**Calculation record: maximum atomic spin moments of crystals that contain yttrium**

The following table holds the maximum atomic spin moments of 6 crystals that contain yttrium. The values come from calculations in VASP 6.6.1 with SCAN. All calculations start from structures relaxed earlier with PBE. The column of mean atomic mass is derived from the formula alone.

| crystal | max. spin moment of an atom (μB) | mean atomic mass (u) |
|---|---|---|
| YSc2TiO6 (R32) | 0.83 | 32.3 |
| YScTi2O6 (P3m1) | 0.96 | 32.6 |
| YCrO4 (I4_1/a) | 1.00 | 34.1 |
| LaYTi2O6 (Pm) | 0.81 | 42.0 |
| BaYCuAgO5 (P4mm) | 0.32 | 53.1 |
| YMn6Sn6 (P6/mmm) | 3.20 | 87.0 |

The maximum atomic spin moment is largest for YMn6Sn6, at 3.20 μB, and smallest for BaYCuAgO5, at 0.32 μB. Within this table, knowing the mean atomic mass of a crystal does not indicate its maximum atomic spin moment.